### A computational survey of density and mean nearest-neighbour distance in crystals of space group I4/mmm

Calculated values of the density and mean nearest-neighbour distance are presented for 14 crystals of space group I4/mmm. The calculations were carried out with the unnamed plane-wave code at the r2SCAN+D3(BJ) level. The column for mean atomic mass is taken from the formula and is not a result of the calculations.

| crystal | density (g/cm³) | mean nearest-neighbour distance (Å) | mean atomic mass (u) |
|---|---|---|---|
| SrO2 | 4.8 | 1.8493 | 39.9 |
| Au5HBr4 | 8.1 | 2.2355 | 130.5 |
| PbF4 | 6.5 | 2.0394 | 56.6 |
| YSc2GaN4 | 5.4 | 2.1695 | 38.1 |
| SrCa2F6 | 3.7 | 2.3801 | 31.3 |
| Ba2GeO4 | 6.6 | 2.1489 | 58.8 |
| ZrAl3 | 4.2 | 2.8135 | 43.0 |
| HfV3N4 | 8.6 | 2.0756 | 48.4 |
| Ba2SnO4 | 6.7 | 2.2279 | 65.3 |
| WGe2 | 12.3 | 2.6607 | 109.7 |
| Na2La2Zr3O10 | 5.1 | 2.1025 | 44.6 |
| Na2La2Sn3O10 | 5.9 | 2.0803 | 49.4 |
| Au5HCl4 | 7.9 | 2.1883 | 112.8 |
| Ba2HfSe4 | 5.9 | 2.7734 | 109.9 |

Values of the density range from 3.7 g/cm³ for SrCa2F6 to 12.3 g/cm³ for WGe2. A higher mean atomic mass is, for the most part, accompanied by a higher density.

Ba2HfSe4 and HfV3N4 run counter to this tendency. The mean atomic mass of Ba2HfSe4 (109.9 u) exceeds that of HfV3N4 (48.4 u), whereas the density of Ba2HfSe4 (5.9 g/cm³) is lower than that of HfV3N4 (8.6 g/cm³). Despite having heavier atoms, Ba2HfSe4 is less dense than HfV3N4. This is explained by the volume per atom, which is 30.777 Å³ for Ba2HfSe4 and 9.383 Å³ for HfV3N4. The mean atomic mass of WGe2 (109.7 u) is very close to that of Ba2HfSe4 (109.9 u), whereas their densities are distinctly different, at 12.3 g/cm³ and 5.9 g/cm³ respectively. These calculations give no indication of whether each crystal can be synthesised, and some of them have so far been proposed only on paper.